### Calculated elastic constant C33 and volume per atom for crystals of space group P4/mmm

The table lists elastic constant C33 and volume per atom for 7 crystals of space group P4/mmm. All values were calculated at the PET-OMAD-S level with UPET 0.3.1.

```
crystal     C33 (GPa)  volume per atom (Å³)
Rb2AgBiBr6         30                35.938
Tl3I2Br            37                33.473
KLaSn2Se6          73                29.059
AgSe3              33                21.816
Mg3Ag2P2S         134                17.569
Zr3Pd5            245                17.120
LiCdPt6           260                14.885
```

- In most cases, the larger the volume per atom, the lower the elastic constant C33.
- The tendency does not hold for Tl3I2Br compared with AgSe3. Although Tl3I2Br has the larger volume per atom (33.473 Å³, against 21.816 Å³ for AgSe3), its elastic constant C33 of 37 GPa is higher than the 33 GPa of AgSe3.
- Crystals that contain silver (3 entries) have a mean elastic constant C33 of 66 GPa, the others one of 154 GPa.
- The largest value of elastic constant C33 belongs to LiCdPt6 (260 GPa), the smallest to Rb2AgBiBr6 (30 GPa).